Here we have calculated the densities for 15 crystals that contain bismuth, using PBE as the method and the unnamed code as the program, and collected the results in a table. We should keep in mind that the mean atomic mass is fixed by the formula and is therefore not a calculated result.

| crystal | density (g/cm³) | mean atomic mass (u) |
|---|---|---|
| Cd2BiO2 (P6mm) | 5.5 | 93.16 |
| Si2Bi2S (P6/mmm) | 6.5 | 101.24 |
| Bi2Te (P6/mmm) | 5.7 | 181.85 |
| SiBi (CsCl type) | 8.2 | 118.53 |
| TaBi (Imm2) | 9.6 | 194.96 |
| VBiSe3 (P6_3/mmc) | 7.3 | 99.37 |
| BiAs (rock salt) | 8.6 | 141.95 |
| BiAsTe2 (R-3m) | 7.4 | 134.78 |
| YbBi (CsCl type) | 10.1 | 191.01 |
| Mg3BiSb (P3m1) | 4.9 | 80.73 |
| Bi2Te2O3 (Cmm2) | 8.0 | 103.02 |
| BiTe (Cm) | 8.4 | 168.29 |
| BiSbS4 (P-3m1) | 4.7 | 76.50 |
| CoBi (rock salt) | 11.3 | 133.96 |
| Bi3SbO3 (P4mm) | 9.0 | 113.81 |

Of all the crystals listed, CoBi has the highest density (11.3 g/cm³) and BiSbS4 the lowest (4.7 g/cm³). As a rule of thumb for this table, a higher density mostly comes with a higher mean atomic mass, even if not every pair of crystals follows it.

Not every pair follows the trend, however. Bi3SbO3 has a higher density than Bi2Te, with 9.0 g/cm³ compared with 5.7 g/cm³, but its mean atomic mass of 113.81 u is lower than the 181.85 u of Bi2Te. Why is Bi2Te less dense than Bi3SbO3 even though its atoms are heavier? Density is the mean atomic mass divided by the volume per atom, and each atom of Bi2Te occupies 52.7 Å³, against 21.1 Å³ in Bi3SbO3. The larger volume per atom accounts for the lower density. Among the crystals listed, 3 contain antimony. Their density averages 6.2 g/cm³, compared with 8.1 g/cm³ for the others.